## Crystals of space group R-3m compared by entropy at 298 K and formation energy

We calculated the entropy at 298 K and formation energy for 7 crystals of space group R-3m with PBEsol in VASP, and the results are listed below.

| crystal | entropy at 298 K (J/(K·mol of atoms)) | formation energy (eV/atom) |
|---|---|---|
| LaCuO2 | 28 | −2.357 |
| ScAlN2 | 13 | −1.667 |
| Ca2BrN | 29 | −1.563 |
| Zr2TiB6 | 11 | −1.057 |
| Sc2TiB6 | 10 | −0.949 |
| NaInS2 | 32 | −0.910 |
| TaMo2B6 | 16 | −0.474 |

The formation energy does not follow the entropy at 298 K in any clear way for these crystals.